Mean nearest-neighbour distance and density for crystals of two elements

For 16 crystals of two elements we calculated the mean nearest-neighbour distance and density with SevenNet-l3i5+D3(BJ) in SevenNet. The values are set out in the following table. Mean atomic masses are taken from the formulae rather than from the calculations.

| crystal | structure | mean nearest-neighbour distance (Å) | density (g/cm³) | mean atomic mass (u) |
|---|---|---|---|---|
| BeO | zinc blende | 1.64 | 3.044 | 12.51 |
| TiO2 | P4_2/nmc | 1.89 | 4.488 | 26.62 |
| MgO | P4_2/mnm | 1.96 | 2.690 | 20.15 |
| MgO | zinc blende | 1.98 | 2.789 | 20.15 |
| Li3N | P6/mmm | 1.99 | 1.363 | 8.71 |
| HfO2 | Pbca | 2.10 | 10.114 | 70.16 |
| ZrO2 | rutile | 2.12 | 5.190 | 41.07 |
| Zr3N4 | Fd-3m | 2.14 | 5.718 | 47.10 |
| Y2O3 | R-3c | 2.24 | 5.106 | 45.16 |
| BaS2 | Cmce | 2.46 | 3.727 | 67.15 |
| Ge3As4 | I-43d | 2.48 | 5.622 | 73.94 |
| CdBr2 | P-4m2 | 2.64 | 4.496 | 90.74 |
| InSe | C2/m | 2.69 | 6.111 | 96.90 |
| BaO | NiAs type | 2.76 | 6.062 | 76.66 |
| BiSe | P-3m1 | 2.94 | 8.190 | 143.98 |
| CsCl | rock salt | 3.49 | 3.275 | 84.18 |

CsCl shows the largest mean nearest-neighbour distance in the table, at 3.49 Å, whilst BeO shows the smallest, at 1.64 Å. Crystals whose mean nearest-neighbour distance is larger mostly show a higher mean atomic mass as well. Compare Li3N with TiO2: mean nearest-neighbour distance 1.99 Å against 1.89 Å, mean atomic mass 8.71 u against 26.62 u. Here the larger mean nearest-neighbour distance comes with a lower mean atomic mass, contrary to the tendency.